Crystals of three elements: minimum direct gaps

For 9 crystals of three elements, the minimum direct gaps given here were computed at the vdW-DF3-opt2 level using Quantum ESPRESSO. Before these calculations, all structures were relaxed with r2SCAN. The mean atomic mass requires no calculation beyond the chemical formula of each crystal.

| crystal | mean atomic mass (u) | minimum direct gap (eV) |
|---|---|---|
| TlAgTe (Pnma) | 147 | 0.63 |
| TlAgTe (P4/nmm) | 147 | 0.85 |
| Cd5Te4Se (R3m) | 115 | 0.23 |
| HfNiGe (half-Heusler) | 103 | 1.23 |
| Zn5Te4Se (R3m) | 92 | 0.57 |
| ZnCd2S3 (P3m1) | 64 | 1.02 |
| Ge2SnN4 (R3m) | 46 | 1.01 |
| Ge2SiN4 (R3m) | 33 | 1.98 |
| Sc5GaN6 (C2/m) | 32 | 1.33 |

Among the crystals listed, Ge2SiN4 has the largest minimum direct gap, at 1.98 eV, while Cd5Te4Se has the smallest, at 0.23 eV. A larger minimum direct gap usually goes with a lower mean atomic mass in this table. A case that does not fit is the comparison of TlAgTe (P4/nmm) (minimum direct gap 0.85 eV, mean atomic mass 147 u) with Zn5Te4Se (minimum direct gap 0.57 eV, mean atomic mass 92 u), where the larger minimum direct gap is accompanied by a higher mean atomic mass. Of the crystals in the table, 4 contain tellurium. Their mean minimum direct gap is 0.57 eV, while that of the rest is 1.31 eV.